## Computed band gaps of crystals that contain aluminium

For 9 crystals that contain aluminium, band gaps were calculated with PBE+D2 in ABINIT 10.8.3 and are tabulated below. The underlying crystal structures were obtained by relaxation with PBE. Mean atomic masses are taken from the formulas rather than computed.

| crystal | band gap (eV) | mean atomic mass (u) |
|---|---|---|
| GaAlN2 (P3m1) | 2.725 | 31.2 |
| AlAgSi2N4 (I-4) | 1.704 | 30.9 |
| Al2S3 (R-3c) | 2.456 | 30.0 |
| Al3InO6 (R3) | 3.524 | 29.2 |
| YAl3O6 (R3) | 4.970 | 26.6 |
| MgZrAl2O6 (R32) | 3.739 | 26.5 |
| ScAl3O6 (R3) | 5.136 | 22.2 |
| MgAl2SiO6 (P-6m2) | 1.411 | 20.2 |
| LiAlSi2N4 (I-4) | 3.318 | 18.3 |

No clear trend links the band gap to the mean atomic mass for these crystals. ScAl3O6 has the largest band gap (5.136 eV), MgAl2SiO6 the smallest (1.411 eV). PBE+D2 usually gives band gaps smaller than measured.